A comparison of crystals that contain indium by band gaps

My calculations with PBE in FLEUR gave the band gaps of the 11 crystals that contain indium shown in the table. The atomic positions and cell shapes come from a relaxation that I had done before with LDA. The mean atomic mass in the table is not a result of my calculations. It follows directly from the formula of each crystal.

```
crystal     structure  band gap (eV)  mean atomic mass (u)
Al3InN4         Pm-3m            2.1                    31
AlInCu2O4        C2/m            1.0                    42
InAlN2          P-6m2            0.9                    42
Sc3InN4          Cmmm            0.7                    38
Al2InSb2As      I-4m2            0.5                    81
Sc5InN6         P-3m1            0.3                    35
InN         rock salt            0.2                    64
In2AgBi        P4/mmm            0.0                   137
GaInAsN          P3m1            0.0                    68
InTlCo4         P-6m2            0.0                    92
InCoCuPd        F-43m            0.0                    86
```

- The 4 crystals that contain aluminium have a mean band gap of 1.1 eV, while the others have a mean of 0.2 eV.
- The mean atomic mass and the band gap mostly move in opposite directions: when the mean atomic mass is higher, the band gap is usually smaller.
- For AlInCu2O4 and Sc5InN6, the relation is reversed. The mean atomic mass of AlInCu2O4 is higher (42 u against 35 u), but its band gap is larger (1.0 eV against 0.3 eV).

I should mention that PBE usually gives band gaps that are smaller than the measured values. Calculations of this kind say nothing about whether all of these crystals can be made, and a few of them have only been described on paper.